## Worked example on films with (010) faces: minimum direct gap, ionisation energy and mean nearest-neighbour distance

We calculated the minimum direct gap, ionisation energy and mean nearest-neighbour distance for 12 films with (010) faces with PBE in VASP. The results are given in the table.

```
crystal           crystal structure    film  minimum direct gap (eV)  ionisation energy (eV)  mean nearest-neighbour distance (Å)
YNbO4(010)                     C2/c  16.6 Å                     3.43                   7.116                               1.9454
TiO2(010)                      Pbcn   8.4 Å                     2.61                   7.131                               1.8471
Mg4Te3Se(010)                    Cm   9.0 Å                     2.54                   5.902                               2.6658
Al2GaP3(010)                   Imm2  11.7 Å                     1.82                   5.551                               2.3600
NbVO5(010)                       Cm   9.3 Å                     1.81                   6.733                               1.7477
AlIn4SbP4(010)                   Cm   4.2 Å                     1.73                   5.363                               2.4753
MgSiAs2(010)                 Pna2_1  12.6 Å                     1.48                   5.309                               2.4118
Ga4As3P(010)                     Cm   8.0 Å                     1.32                   5.052                               2.4177
ZnAs(010)                      Pbca   7.3 Å                     1.17                   4.881                               2.4638
GaIn2AsP2(010)                 Imm2   6.2 Å                     0.85                   4.995                               2.5168
Zn3CdHg2Se6(010)                 Cm  19.0 Å                     0.63                   5.478                               2.5175
Al4As3P(010)                     Cm   6.0 Å                     0.35                   5.403                               2.4146
```

As a rule, though not without exceptions, the crystals with the larger minimum direct gap were also those with the higher ionisation energy. One exception was MgSiAs2(010). Its minimum direct gap of 1.48 eV was larger than the 0.63 eV of Zn3CdHg2Se6(010), but its ionisation energy of 5.309 eV was lower than the 5.478 eV of Zn3CdHg2Se6(010).

The largest minimum direct gap in the table belonged to YNbO4(010), at 3.43 eV, while Al4As3P(010) had the smallest minimum direct gap, at 0.35 eV. Nearly equal minimum direct gaps did not mean similar ionisation energies: Al2GaP3(010) and NbVO5(010), at 1.82 eV and 1.81 eV, had ionisation energies of 5.551 eV and 6.733 eV. We split the table into the 3 crystals that contain oxygen and the others. The mean minimum direct gap was 2.62 eV for the first group and 1.32 eV for the second.